**Band gaps across crystals that contain phosphorus**

Calculations with revPBE in Quantum ESPRESSO supplied the band gaps for the 11 crystals that contain phosphorus listed here. The crystal structures used here had previously been relaxed with PBEsol. No calculation was needed for the mean atomic mass, which is fixed by the composition of each crystal.

```
crystal       structure  band gap (eV)  mean atomic mass (u)
GaAlP2            P-4m2           1.67                 39.66
AlP         zinc blende           1.66                 28.98
GaAlP2             P3m1           1.59                 39.66
GaP            wurtzite           1.46                 50.35
BaPTe3           P2_1/c           1.00                110.22
Al3Sb2P           I-4m2           0.89                 59.24
PbPTe3           P2_1/c           0.46                124.19
BaPd2AsP           P4mm           0.00                 91.21
BaMnSbP          I4/mmm           0.00                 86.25
In5SbAs2P2          R3m           0.00                 90.77
In2SbP            P-4m2           0.00                 95.59
```

A higher mean atomic mass usually goes along with a smaller band gap, although the pattern is not strict. The trend fails for BaPTe3 against BaMnSbP: BaPTe3 leads in mean atomic mass (110.22 u against 86.25 u), but its band gap is larger (1.00 eV against 0.00 eV).